In this example, GPAW and LDA were used to calculate the densities of states near the Fermi level for 11 crystals of space group I4/mmm, and the results are collected in the table below. For the geometry, the structures were taken as relaxed earlier with PBE. Strictly speaking, the mean atomic mass is not a result of these calculations but a value that follows from the formula.

| crystal | DOS within 0.2 eV of the Fermi level (states/eV per atom) | mean atomic mass (u) |
|---|---|---|
| LaNi2P2 | 0.38 | 64 |
| CaFe2As2 | 0.51 | 60 |
| BaMo2As2 | 0.70 | 96 |
| ZnHg3Se2S2 | 0.38 | 111 |
| ZrGa8 | 0.57 | 72 |
| LuAu2 | 0.33 | 190 |
| YOs2Si2 | 0.58 | 105 |
| HfVGe | 0.52 | 101 |
| CaPd2As2 | 0.40 | 81 |
| LuPb2 | 0.89 | 196 |
| Ti2Pd | 0.67 | 67 |

Among these crystals, LuPb2 has the highest density of states near the Fermi level (0.89 states/eV per atom). The lowest value, 0.33 states/eV per atom, is found for LuAu2. It is worth checking whether mean atomic mass and density of states near the Fermi level are related. For these crystals, no clear link can be seen.